Calculated c-axis phonon-limited hole mobilities at 300 K of 8 crystals that contain silver (r2SCAN, VASP). For the mobility, the bands were fitted to HSE06 in VASP, and the electron–phonon couplings come from a GGA in Quantum ESPRESSO. Mean atomic masses follow from the formulas, not from the calculations.

| crystal | c-axis phonon-limited hole mobility at 300 K (cm²/(V s)) | mean atomic mass (u) |
|---|---|---|
| AlAgS2 (R-3m) | 24 | 50 |
| AlAgS2 (P-4m2) | 21 | 50 |
| GaAgO2 (R-3m) | 26 | 52 |
| YAgS2 (P3m1) | 25 | 65 |
| AlAgSe2 (P-4m2) | 45 | 73 |
| YAgSe2 (P3m1) | 42 | 89 |
| SrAg2Se2 (P-3m1) | 31 | 92 |
| AlAgTe2 (P-4m2) | 200 | 98 |

At 200 cm²/(V s), the c-axis phonon-limited hole mobility at 300 K of AlAgTe2 is the highest c-axis phonon-limited hole mobility at 300 K in the table. At 21 cm²/(V s), that of AlAgS2 (P-4m2) is the lowest c-axis phonon-limited hole mobility at 300 K. In most cases a crystal with a higher c-axis phonon-limited hole mobility at 300 K also has a higher mean atomic mass. AlAgSe2 is an exception: its c-axis phonon-limited hole mobility at 300 K is higher than that of SrAg2Se2 (45 cm²/(V s) against 31 cm²/(V s)), yet its mean atomic mass is lower (73 u against 92 u). The series AlAgS2 (P-4m2) 21 cm²/(V s), AlAgSe2 45 cm²/(V s), AlAgTe2 200 cm²/(V s) changes one element down a group, and the c-axis phonon-limited hole mobility at 300 K grows with each step.